Listed below are 8 films with (11-20) faces with their work function and density of states near the Fermi level. All values were calculated with rev-vdW-DF2, using VASP 6.6.1. Crystal structures were relaxed with PBEsol before these calculations.

```
crystal            crystal structure                    film  work function (eV)  DOS within 0.2 eV of the Fermi level (states/eV per atom)
Li2Mg4CoAu(11-20)               R-3m                  11.3 Å                3.99                                                       0.56
FeCo2(11-20)                   P-6m2                   7.3 Å                4.50                                                       0.98
Co2NiSi6(11-20)                P-3m1                   5.7 Å                5.03                                                       0.53
WN(11-20)                    WC type                   8.5 Å                4.74                                                       0.53
Si2GeC(11-20)                   P3m1                   5.2 Å                5.29                                                       0.50
W2Mo5B14(11-20)                    –  11 Å, W at the surface                5.47                                                       0.48
Zr3Ti2B10(11-20)                   –  8 Å, Ti at the surface                4.81                                                       0.48
FeCoNi(11-20)                   P3m1                   6.2 Å                4.62                                                       1.23
```

Broadly, as the work function rises here, the density of states near the Fermi level falls. Not every pair follows the tendency. FeCoNi(11-20) has a larger work function than Li2Mg4CoAu(11-20) (4.62 eV and 3.99 eV), but its density of states near the Fermi level is higher (1.23 states/eV per atom and 0.56 states/eV per atom). The 4 crystals that contain cobalt have a mean density of states near the Fermi level of 0.82 states/eV per atom. The others average 0.50 states/eV per atom.